Calculations with PBE in CP2K gave the degree of spin polarisation near the Fermi level and net spin moment per atom of the 17 crystals of space group Pmmm listed here. Before these calculations, all structures had been relaxed using PBEsol.

```
crystal      degree of spin polarisation (%)  net moment per atom (μB)
Mn2AlAu                                   51                      1.56
CaFePb2O4                                 50                      0.41
FeNiPdRh                                  10                      1.23
BaSrMn2O5                                 35                      0.78
Fe2NiPt                                   46                      1.64
CdFePb2O4                                 59                      0.39
HfTi2CrN4                                  2                      0.24
Mn2NClF2                                  72                      1.12
SrMgMn2O5                                 49                      0.76
Fe2Ni2CuPt3                               50                      1.09
Co2CuPt                                   69                      0.97
MgFePb2O4                                 46                      0.39
Al4CoNi2Ru                                12                      0.04
NbCoNiIr                                  53                      0.16
SrCaMn2O5                                 46                      0.76
Mn2Ni4PdPt                                 4                      1.22
AlCoNiIr                                  37                      0.43
```

No crystal in the table exceeded Mn2NClF2 in degree of spin polarisation near the Fermi level, which came to 72 %, and none fell below HfTi2CrN4, at 2 %. No clear relation between the net spin moment per atom and the degree of spin polarisation near the Fermi level appeared in this table.